**Density, maximum zone-centre phonon frequency without LO shift and volume per atom calculated for crystals of two elements**

For 11 crystals of two elements, the density, maximum zone-centre phonon frequency without LO shift and volume per atom were obtained from PET-OMat-S calculations in UPET and are collected in the following table.

| crystal | structure | density (g/cm³) | max. phonon at Γ, no LO shift (cm⁻¹) | volume per atom (Å³) |
|---|---|---|---|---|
| VPt | CsCl type | 13.51 | 118.8 | 15.121 |
| MnFe3 | Cmmm | 8.20 | 307.4 | 11.264 |
| PbF2 | fluorite | 7.56 | 236.7 | 17.951 |
| GaIn7 | Cmmm | 6.89 | 113.0 | 26.308 |
| Ge7C | Cm | 5.27 | 594.0 | 20.497 |
| Ge3N4 | P31c | 5.09 | 849.9 | 12.771 |
| TiO2 | P4_2/mnm | 4.13 | 769.0 | 10.702 |
| TiAl | WC type | 3.74 | 349.9 | 16.620 |
| GeO2 | P4_12_12 | 3.68 | 889.1 | 15.744 |
| Mg3Mn | Cu3Au type | 2.69 | 277.8 | 19.757 |
| SiO2 | C222_1 | 2.13 | 1232.5 | 15.621 |

Among the crystals considered, VPt has the highest density, at 13.51 g/cm³, while the lowest density, 2.13 g/cm³, is obtained for SiO2. In most cases, the maximum zone-centre phonon frequency without LO shift is lower where the density is higher. A deviation is observed for Ge3N4 compared with Mg3Mn. Its density is higher (5.09 g/cm³ against 2.69 g/cm³), but its maximum zone-centre phonon frequency without LO shift (849.9 cm⁻¹) is higher than that of Mg3Mn (277.8 cm⁻¹). A further exception is found for MnFe3 and GaIn7. Although the density of MnFe3 is higher (8.20 g/cm³ against 6.89 g/cm³), its maximum zone-centre phonon frequency without LO shift is higher (307.4 cm⁻¹ against 113.0 cm⁻¹). The 3 crystals that contain oxygen have a mean density of 3.31 g/cm³, compared with 6.62 g/cm³ for the others.